The mean nearest-neighbour distance, formation energy and Young's modulus of 6 crystals that contain niobium were calculated with SevenNet-l3i5 by means of SevenNet. The values are reported in the table below.

```
crystal,mean nearest-neighbour distance (Å),formation energy (eV/atom),Young's modulus (GPa)
Ta2Nb3P5 (C2/m),2.495,-0.7047,91
HfNbAlC (P3m1),2.397,-0.6338,179
NbCo3Ru3Mo (Pm),2.567,-0.0931,119
Hf2Nb2Si3Ge (Pm),2.539,-0.6644,173
NbAsO4 (Cmmm),2.030,-1.7701,185
Ti2NbCN2 (Immm),2.156,-1.2814,385
```

The Young's modulus tends to be lower where the mean nearest-neighbour distance is larger. The tendency does not hold for NbCo3Ru3Mo and Ta2Nb3P5. Here NbCo3Ru3Mo has the larger mean nearest-neighbour distance (2.567 Å, against 2.495 Å for Ta2Nb3P5), but its Young's modulus, 119 GPa, is higher than the 91 GPa found for Ta2Nb3P5. The values of the Young's modulus extend from 91 GPa, obtained for Ta2Nb3P5, up to 385 GPa, obtained for Ti2NbCN2. Calculations of this kind do not show whether all of these crystals can be made, and some of them exist only on paper.